This brief covers 8 single layers. For each, it gives electron affinity, ionisation energy and band gap. The values come from PBE+D4 calculations run in VASP. All crystal structures come from an earlier relaxation with PBE.

| crystal | electron affinity (eV) | ionisation energy (eV) | band gap (eV) |
|---|---|---|---|
| MgI2 | 2.83 | 6.47 | 3.64 |
| GaS | 3.92 | 6.25 | 2.33 |
| CdI2 | 3.94 | 6.42 | 2.48 |
| Ga2SeS | 3.99 | 6.00 | 2.00 |
| MgCdI4 | 4.07 | 6.38 | 2.30 |
| Bi4Te3O3 | 4.67 | 5.17 | 0.50 |
| Bi4Te3Se3 | 4.80 | 5.66 | 0.86 |
| Bi4Te3S3 | 4.86 | 5.77 | 0.92 |

The trend is positive. A larger band gap usually comes with a higher ionisation energy. The trend fails for GaS and MgCdI4. By band gap, GaS is ahead: 2.33 eV against 2.30 eV. By ionisation energy, the result is lower for GaS: 6.25 eV against 6.38 eV. Of the crystals listed, 3 contain tellurium. On average, their ionisation energy is 5.53 eV. For the others it is 6.30 eV. The highest ionisation energy belongs to MgI2, at 6.47 eV. The lowest belongs to Bi4Te3O3, at 5.17 eV.